### Crystals that contain aluminium compared by volume per atom, density and bulk modulus

Each row gives the calculated volume per atom, density and bulk modulus of one of 8 crystals that contain aluminium (LDA, VASP 6.6.1).

```
crystal               volume per atom (Å³)  density (g/cm³)  bulk modulus (GPa)
AlCu (P4/mmm)                       12.645              5.9               132.7
AlRu3 (Fm-3m)                       13.325             10.3               281.5
Al2AsP (Pmn2_1)                     21.283              3.1                82.3
Al3RhN (Pm-3m)                      11.819              5.6               187.0
Al5GaSb3P3 (Cm)                     24.158              3.8                67.1
AlInSe2 (P4/mmm)                    21.869              5.7                68.9
AlGaIn2Sb2As2 (Pmm2)                27.767              5.4                56.9
MgZrAlIr (F-43m)                    16.037              8.7               158.2
```

The largest volume per atom belongs to AlGaIn2Sb2As2 (27.767 Å³), the smallest to Al3RhN (11.819 Å³). Broadly, volume per atom and bulk modulus run opposite, so a larger volume per atom usually means a lower bulk modulus. AlRu3 goes against this: its volume per atom is larger than that of AlCu (13.325 Å³ against 12.645 Å³), yet its bulk modulus is higher (281.5 GPa against 132.7 GPa).